Using UPET with PET-OMat-S, we computed the lattice parameter b and lattice parameter c of 10 crystals of space group P2_1/m that contain ruthenium, and the table reports the results.

```
crystal,b (Å),c (Å)
NiRuGe2,3.1849,6.43
Ru2SiGe,3.0273,6.47
RuMo3,2.7464,8.19
MnRuP2,3.0182,6.07
RuRe3,2.7505,7.80
NiRuSiGe,3.0865,6.35
PdRuSi2,3.1166,6.46
ZrHfRuN3,3.2117,7.70
CoNiRu,2.5878,6.25
Ti2NiRuSi2,3.8083,7.11
```

The largest lattice parameter b in the table belongs to Ti2NiRuSi2 (3.8083 Å), and the smallest to CoNiRu (2.5878 Å). Sorting the crystals by lattice parameter b does not bring any clear order into their lattice parameters c. A mean lattice parameter b of 3.2597 Å is found for the 4 crystals that contain silicon, compared with 2.9166 Å for the rest.